The table holds calculated density of states near the Fermi level and change in volume per atom of 7 platinum-doped crystals. Method: PBEsol. Program: unnamed code.

| crystal | crystal structure | defect | DOS within 0.4 eV of the Fermi level (states/eV per atom) | change in volume (%) |
|---|---|---|---|---|
| In3Ni2 | P-3m1 | Pt-doped, cell of 30 atoms | 0.341 | 1.4 |
| NbN | NiAs type | Pt-doped, cell of 36 atoms | 0.258 | 0.7 |
| AlNi | CsCl type | Pt-doped, cell of 32 atoms | 0.447 | 0.7 |
| IrRu | Cm | Pt-doped, cell of 30 atoms | 0.954 | 0.4 |
| Cr3Ir | Pm-3n | Pt-doped, cell of 32 atoms | 1.353 | 0.2 |
| Ni3Si | Cu3Au type | Pt-doped, cell of 32 atoms | 0.618 | 1.8 |
| Nb | bcc | Pt-doped, cell of 32 atoms | 1.266 | -0.8 |

Sorted by change in volume per atom, the crystals show a mostly falling density of states near the Fermi level. A crystal with a larger change in volume per atom usually has a lower density of states near the Fermi level. Pt-doped Ni3Si and Pt-doped NbN break the trend. The change in volume per atom is larger for Pt-doped Ni3Si (1.8 %) than for Pt-doped NbN (0.7 %). The density of states near the Fermi level is higher for Pt-doped Ni3Si (0.618 states/eV per atom) than for Pt-doped NbN (0.258 states/eV per atom). Split the table by whether the crystals contain nickel. The 3 that do have a mean density of states near the Fermi level of 0.469 states/eV per atom. The others have a mean of 0.958 states/eV per atom.